## Computed mean nearest-neighbour distance and surface energy across films that contain nickel

The table below lists the mean nearest-neighbour distance and surface energy of 11 films that contain nickel, all calculated with PBE in Quantum ESPRESSO 7.5.

| crystal | crystal structure | film | mean nearest-neighbour distance (Å) | surface energy (J/m²) |
|---|---|---|---|---|
| MnAlNi(11-20) | P6_3/mmc | 4.1 Å | 2.502 | 1.8 |
| Al3Ni2(0001) | P-3m1 | 4.9 Å | 2.438 | 1.6 |
| Ni4ReMo(100) | C2/m | 11.5 Å | 2.522 | 2.5 |
| TiNiWMo(110) | F-43m | 4.4 Å | 2.493 | 2.2 |
| NiGe(100) | Pnma | 8.1 Å | 2.379 | 1.7 |
| CoNiSi4(11-20) | R-3m | 7.6 Å | 2.321 | 1.5 |
| Ni2CuSn(001) | Cmcm | 6.5 Å | 2.571 | 1.2 |
| NiRu(101) | P4/mmm | 4.2 Å | 2.477 | 1.9 |
| CoNiPt(010) | Imm2 | 7.3 Å | 2.506 | 2.2 |
| NiCuAgSn(110) | F-43m | 8.9 Å | 2.633 | 0.7 |
| VCoNiSi6(100) | I4mm | 7.2 Å | 2.344 | 1.4 |

The surface energy is highest for Ni4ReMo(100), at 2.5 J/m², and lowest for NiCuAgSn(110), at 0.7 J/m². There is no obvious connection between the mean nearest-neighbour distance and the surface energy across these crystals.